Calculated values of ionisation energy, minimum direct gap and electron affinity for films with (010) faces

Using GPAW, HSE06@PBE calculations were carried out for 14 films with (010) faces. The table holds their calculated ionisation energy, minimum direct gap and electron affinity. The calculations used structures relaxed beforehand with r2SCAN.

| crystal | crystal structure | film | ionisation energy (eV) | minimum direct gap (eV) | electron affinity (eV) |
|---|---|---|---|---|---|
| Ba3P4(010) | Fdd2 | 13.8 Å | 3.11 | 1.04 | 2.1 |
| GaAlSb2(010) | Pmc2_1 | 22.5 Å | 4.86 | 1.21 | 3.8 |
| TlAgTe(010) | Pnma | 9.7 Å | 4.94 | 1.57 | 3.4 |
| Al5GaSb6(010) | Cm | 19.8 Å | 5.05 | 1.58 | 3.8 |
| BaSe2(010) | C2/c | 12.0 Å | 4.61 | 1.59 | 3.0 |
| SiGe(010) | Cm | 7.9 Å, H-capped | 4.93 | 1.82 | 3.1 |
| Si3Sn(010) | Fmm2 | 4.8 Å, H-capped | 5.32 | 2.51 | 3.7 |
| AlAgO2(010) | Pna2_1 | 6.9 Å | 7.10 | 2.58 | 4.7 |
| Al2In3As3P2(010) | Cm | 4.1 Å | 5.86 | 2.64 | 3.4 |
| GaAlN2(010) | Cm | 6.3 Å | 6.72 | 3.57 | 3.2 |
| PbSO3(010) | P2_1/m | 10.6 Å | 6.87 | 4.15 | 2.7 |
| MgSiN2(010) | Pna2_1 | 6.5 Å | 6.29 | 4.35 | 2.3 |
| HfO2(010) | Pca2_1 | 10.0 Å | 8.24 | 5.42 | 2.9 |
| BaCl2(010) | Pnma | 4.7 Å | 8.80 | 7.15 | 1.7 |

Of all entries, BaCl2(010) gave the largest minimum direct gap (7.15 eV) and Ba3P4(010) the smallest (1.04 eV). Crystals with a larger minimum direct gap mostly had a higher ionisation energy as well. An exception appeared between MgSiN2(010) and AlAgO2(010). The minimum direct gap was 4.35 eV for MgSiN2(010) and 2.58 eV for AlAgO2(010), but the ionisation energy was 6.29 eV and 7.10 eV, so the ionisation energy of MgSiN2(010) was lower. Likewise, BaSe2(010) showed the larger minimum direct gap (1.59 eV, compared with 1.57 eV for TlAgTe(010)), while its ionisation energy was lower (4.61 eV, compared with 4.94 eV).